We report the volume per atom and formation energy of 9 crystals that contain tellurium. All values were computed with RPBE+D3 in VASP.

```
crystal       structure  volume per atom (Å³)  formation energy (eV/atom)
In2TeSe             R3m                33.877                       −0.45
Bi2Te2Se           P2/m                33.560                       −0.29
AlGaCdTe4           I-4                32.838                       −0.43
Al2CdTe4            I-4                32.836                       −0.47
Mg2Hg4Te3Se3       P3m1                32.008                       −0.32
MgZn2CdTe4           Pm                31.751                       −0.49
Al2TeSe             R3m                28.570                       −0.52
Ga2TeSe             R3m                28.353                       −0.48
Mg2Zn4Te3Se3       P3m1                27.146                       −0.67
```

The formation energy spans from −0.67 eV/atom for Mg2Zn4Te3Se3 to −0.29 eV/atom for Bi2Te2Se. A larger volume per atom usually goes with a higher formation energy in this set.

An exception appears for In2TeSe and Mg2Hg4Te3Se3. Their volumes per atom are 33.877 Å³ and 32.008 Å³, so the volume per atom of In2TeSe is larger. Their formation energies are −0.45 eV/atom and −0.32 eV/atom, so the formation energy of In2TeSe is lower. Along the series Al2TeSe −0.52 eV/atom, Ga2TeSe −0.48 eV/atom, In2TeSe −0.45 eV/atom, one element moves down its group. The formation energy rises at each step. With volumes per atom of 32.008 Å³ and 31.751 Å³, Mg2Hg4Te3Se3 and MgZn2CdTe4 are almost equal in volume per atom. Their formation energies, −0.32 eV/atom and −0.49 eV/atom, are well apart.